Calculations with vdW-DF-C09 in SIESTA gave the band gap and effective electron mass of 7 crystals of two elements. These values are collected in the table. The crystal structures were relaxed beforehand with r2SCAN. The mean atomic mass comes from the formula alone. No calculation is needed for it.

| crystal | band gap (eV) | mean atomic mass (u) | electron mass (mₑ) |
|---|---|---|---|
| YCl3 (P6_3/m) | 3.85 | 48.81 | 1.299 |
| Y2O3 (P-3m1) | 4.08 | 45.16 | 0.782 |
| I2O5 (P2_1/c) | 2.52 | 47.69 | 0.755 |
| Ta2O5 (Pmm2) | 1.85 | 63.13 | 0.546 |
| Lu2O3 (P-3m1) | 3.80 | 79.59 | 0.407 |
| Ge3N4 (Fd-3m) | 2.11 | 39.13 | 0.400 |
| Hf3N4 (Fd-3m) | 0.78 | 84.50 | 0.242 |

Where the effective electron mass is larger, the band gap is mostly larger too. Check YCl3 and Y2O3 for yourself. YCl3 has the larger effective electron mass (1.299 mₑ, against 0.782 mₑ for Y2O3), yet its band gap (3.85 eV) is smaller than that of Y2O3 (4.08 eV). The effective electron mass is largest for YCl3 and smallest for Hf3N4. The values are 1.299 mₑ and 0.242 mₑ. Lu2O3 and Ge3N4 have nearly the same effective electron mass, 0.407 mₑ and 0.400 mₑ. Their band gap differs clearly, 3.80 eV against 2.11 eV.